Crystals that contain germanium: effective electron mass and mean nearest-neighbour distance

The values in this table are calculated effective electron mass and mean nearest-neighbour distance for 11 crystals that contain germanium, obtained with PBE+D3(BJ) as implemented in SIESTA. The column of mean atomic mass is derived from the formula alone and involves no calculation.

| crystal | structure | mean atomic mass (u) | electron mass (mₑ) | mean nearest-neighbour distance (Å) |
|---|---|---|---|---|
| MgGeO2 | P2_1/m | 32.23 | 0.82 | 1.97 |
| Mg2GeH2O5 | Imm2 | 20.33 | 0.44 | 1.54 |
| ZnGeN2 | R-3m | 41.51 | 0.39 | 2.10 |
| MgGeN2 | R-3m | 31.24 | 0.38 | 2.10 |
| Si3Ge3N8 | R3 | 29.59 | 0.37 | 1.78 |
| NaAgGeS3 | P2_1 | 49.95 | 0.29 | 2.36 |
| MgZnGe2O6 | R3 | 33.09 | 0.26 | 1.93 |
| Si2GeSn3N8 | Pm | 42.64 | 0.25 | 1.85 |
| ZnGeN2 | Pna2_1 | 41.51 | 0.17 | 1.92 |
| ZnCdGeO4 | Pmma | 44.92 | 0.16 | 1.97 |
| Zn2Cd2GeSnO8 | Pmm2 | 48.21 | 0.15 | 2.01 |

The effective electron mass and the mean atomic mass tend to move in opposite directions: a larger effective electron mass usually goes with a lower mean atomic mass. The tendency does not hold for NaAgGeS3 and ZnGeN2 (Pna2_1). Although the effective electron mass of NaAgGeS3, 0.29 mₑ, is larger than that of ZnGeN2 (Pna2_1), 0.17 mₑ, its mean atomic mass of 49.95 u is higher than the 41.51 u of ZnGeN2 (Pna2_1). Another case runs against the trend: MgGeO2 has a larger effective electron mass than Si3Ge3N8 (0.82 mₑ and 0.37 mₑ), but the mean atomic mass of MgGeO2 is higher, with 32.23 u against 29.59 u. Averaged over the 4 crystals that contain magnesium, the effective electron mass is 0.47 mₑ. For the rest it is 0.25 mₑ. MgGeO2 has the largest effective electron mass, 0.82 mₑ, while Zn2Cd2GeSnO8 has the smallest, 0.15 mₑ.